# Gap between filled and empty levels and maximum atomic spin moment of point defects in crystals that contain oxygen

The following table summarizes the gap between filled and empty levels and maximum atomic spin moment of 8 point defects in crystals that contain oxygen, as calculated with VASP at the rSCAN level. Prior to these calculations, all structures were relaxed at the PBEsol level.

| crystal | crystal structure | defect | gap between filled and empty levels (eV) | max. spin moment of an atom (μB) |
|---|---|---|---|---|
| Mg2CdO3 | I4/mmm | Cd vacancy, cell of 29 atoms | 0.0 | 0.24 |
| ScAl2GaO6 | R3 | Ga vacancy, cell of 39 atoms | 0.0 | 0.44 |
| Al3GaO6 | Cm | Al vacancy (site 3 of 3), cell of 29 atoms | 0.1 | 0.58 |
| Mg2ZnO3 | P-3m1 | Au-doped, cell of 24 atoms | 0.6 | 0.52 |
| Ba2SrTi3O9 | Amm2 | 11.1% N | 0.8 | 0.55 |
| Mg2TiGeO6 | R3 | Au-doped, cell of 40 atoms | 0.9 | 0.52 |
| La2O3 | C2/m | N-doped, −1% biaxial strain in the (11-20) plane, cell of 30 atoms | 1.1 | 0.56 |
| Al2O3 | R-3c | H interstitial, cell of 41 atoms | 3.0 | 0.37 |

The maximum atomic spin moment ranges from 0.24 μB for the Cd vacancy in Mg2CdO3 to 0.58 μB for the Al vacancy in Al3GaO6. When the gap between filled and empty levels is compared with the maximum atomic spin moment, no clear pattern emerges.